Table of volume per atom and density for crystals of the CsCl type that contain rhenium

The table lists the volume per atom and density of 10 crystals of the CsCl type that contain rhenium, calculated with PBE in the unnamed plane-wave code. Mean atomic masses are taken from the formulas, while all other values are calculated. Densities obtained with PBE are usually slightly too low, because the volumes are slightly larger than measured.

| crystal | mean atomic mass (u) | volume per atom (Å³) | density (g/cm³) |
|---|---|---|---|
| RbRe | 136 | 26.13 | 8.6 |
| BaRe | 162 | 25.81 | 10.4 |
| CsRe | 160 | 24.35 | 10.9 |
| SrRe | 137 | 24.06 | 9.4 |
| GdRe | 172 | 20.71 | 13.8 |
| ReBi | 198 | 19.58 | 16.8 |
| RePb | 197 | 19.18 | 17.0 |
| ReW | 185 | 15.55 | 19.8 |
| ZnRe | 126 | 14.07 | 14.8 |
| BeRe | 98 | 11.36 | 14.3 |

- The largest volume per atom in the table belongs to RbRe (26.13 Å³), the smallest to BeRe (11.36 Å³).
- Where the volume per atom is larger, the density is usually lower.
- The tendency does not hold for RePb and BeRe. With 19.18 Å³ against 11.36 Å³, RePb leads in volume per atom, while its density of 17.0 g/cm³ is higher than the 14.3 g/cm³ of BeRe.
- RePb is denser than BeRe even though it has the larger volume per atom. The reason is the mean atomic mass: 197 u for RePb against 98 u for BeRe. Density is mean atomic mass divided by volume per atom, so the heavier atoms outweigh the extra volume.